The calculations used r2SCAN+rVV10 as implemented in the unnamed code. They were carried out for 8 crystals that contain nitrogen. The table gives the resulting maximum atomic spin moment, mean nearest-neighbour distance and density. The mean atomic mass was taken from the formula. The calculations do not affect it.

| crystal | max. spin moment of an atom (μB) | mean atomic mass (u) | mean nearest-neighbour distance (Å) | density (g/cm³) |
|---|---|---|---|---|
| Hf3VN4 (Pmmm) | 1.946 | 80 | 2.22 | 12.0 |
| Cr2AlN (P6_3/mmc) | 2.095 | 36 | 2.17 | 5.2 |
| Nb4CrCN4 (R3m) | 2.376 | 49 | 2.15 | 7.8 |
| MnBrN (P-6m2) | 4.423 | 50 | 2.11 | 4.4 |
| In2Co6CN (Fm-3m) | 1.189 | 61 | 2.07 | 9.1 |
| Co3InN (Pm-3m) | 1.119 | 61 | 2.06 | 9.2 |
| CrN (I4/mmm) | 2.292 | 33 | 2.06 | 6.2 |
| Mn2N (P-31m) | 2.499 | 41 | 1.95 | 6.9 |

The maximum atomic spin moment and the density tend to move in opposite directions. This holds for most entries. Nb4CrCN4 and Cr2AlN go against this tendency. Nb4CrCN4 has the larger maximum atomic spin moment, 2.376 μB against 2.095 μB. Yet its density is higher, 7.8 g/cm³ against 5.2 g/cm³. No crystal in the table exceeds the maximum atomic spin moment of MnBrN, which is 4.423 μB. None falls below that of Co3InN, which is 1.119 μB.